### Formation energy and minimum direct gap computed for crystals of space group Amm2

Below are calculated values of the formation energy and minimum direct gap for 14 crystals of space group Amm2, obtained with PBEsol in the unnamed code.

```
crystal      formation energy (eV/atom)  minimum direct gap (eV)
Al2Ga2As3P                        -0.40                    1.119
KScZr2O6                          -3.10                    3.800
BaSrZn2S2O2                       -1.85                    2.368
Sr2ZrGeO6                         -2.82                    2.724
SrCaSn2O6                         -2.22                    2.266
In4SiSnO10                        -1.77                    1.538
Li12Ga4SO11                       -1.74                    1.838
Al4AsP3                           -0.54                    1.317
Ca2NbBiO6                         -2.43                    3.201
SrCaTi2O6                         -3.22                    2.466
B4Sb3As                            0.31                    0.670
Al2In2As3P                        -0.32                    0.828
K2TaVO6                           -2.52                    2.349
NbPb2BiO6                         -1.66                    1.768
```

As a rule, though not in every case, the crystals with a larger minimum direct gap are those with a lower formation energy. A counterexample is Ca2NbBiO6, whose minimum direct gap (3.201 eV) is larger than that of SrCaTi2O6 (2.466 eV) but whose formation energy (-2.43 eV/atom) is higher than the value for SrCaTi2O6 (-3.22 eV/atom). Averaged over the 4 crystals that contain arsenic, the formation energy is -0.24 eV/atom, whereas the remaining crystals average -2.33 eV/atom.